The table lists the work function and density of states near the Fermi level of 8 sheets that contain selenium. All values were calculated with r2SCAN+rVV10 in VASP 6.6.1. The input structures had been relaxed with PBE+D3(BJ) first.

\begin{tabular}{lrrr}
\hline
crystal & form & work function (eV) & DOS within 0.2 eV of the Fermi level (states/eV per atom) \\
\hline
GaTlTeSe & 2 layers & 4.625 & 0.1 \\
ZrSnSe2S2 & single layer & 6.155 & 0.1 \\
TiSe2 & 3 layers & 5.497 & 0.2 \\
Zr3TaSe8 & 2 layers & 5.168 & 0.3 \\
NbWSe4 & 2 layers & 5.596 & 0.5 \\
NbSe2 & 4 layers & 5.109 & 0.6 \\
NbWSe2S2 & 2 layers & 5.875 & 0.6 \\
TaSe2 & 3 layers & 5.580 & 0.8 \\
\hline
\end{tabular}

The density of states near the Fermi level gives no useful guide to the work function for these crystals. The work function spans from 4.625 eV for GaTlTeSe to 6.155 eV for ZrSnSe2S2.